# Computed minimum direct gaps, crystals that contain carbon

The table gives minimum direct gaps for 6 crystals that contain carbon, calculated with r2SCAN+rVV10 in VASP. Geometries come from an earlier relaxation with r2SCAN+D3(BJ). The column of mean atomic mass needs no calculation, only the formula.

| crystal | structure | mean atomic mass (u) | minimum direct gap (eV) |
|---|---|---|---|
| CO2 | Pbcn | 14.67 | 7.232 |
| H2C9S2N2Cl2 | P-1 | 16.07 | 1.419 |
| H2C7S6 | P-1 | 18.56 | 1.202 |
| Se2C | Pbcn | 56.65 | 2.352 |
| Te6H2C7 | P-1 | 56.78 | 0.561 |
| Te2C | Pbcn | 89.07 | 1.030 |

At the top of the range in minimum direct gap stands CO2, with 7.232 eV. At the bottom stands Te6H2C7, with 0.561 eV. On the whole, the minimum direct gap is smaller where the mean atomic mass is higher.

Not every pair follows the tendency. Se2C has a higher mean atomic mass than H2C9S2N2Cl2 (56.65 u and 16.07 u), but its minimum direct gap is larger (2.352 eV and 1.419 eV). Mean minimum direct gap: 1.061 eV for the 3 crystals that contain hydrogen, 3.538 eV for the rest.